The table lists 9 crystals of space group F-43m that contain gold together with their formation energy, lattice parameter a and Fermi velocity. All values were calculated with PBE in GPAW.

```
crystal	formation energy (eV/atom)	a (Å)	mean Fermi velocity (×10⁵ m/s)
LaMgAlAu	-0.493	7.19	6.7
Ag2AuBi	0.091	6.98	6.9
GaNiCuAu	-0.119	6.07	7.6
AlNiCuAu	-0.218	6.05	7.8
Mg2AuGe	-0.119	6.74	8.2
LiMgAuPd	-0.530	6.40	8.4
CuAuPtSn	-0.123	6.47	8.8
Au2PdSn	-0.184	6.68	8.8
AgAu2Sn	-0.031	6.82	9.4
```

Now we compare the Fermi velocity with the lattice parameter a. In this table, no clear relation between them can be seen. Look at the column for the Fermi velocity. Its largest entry, 9.4 ×10⁵ m/s, is that of AgAu2Sn. Its smallest entry, 6.7 ×10⁵ m/s, is that of LaMgAlAu.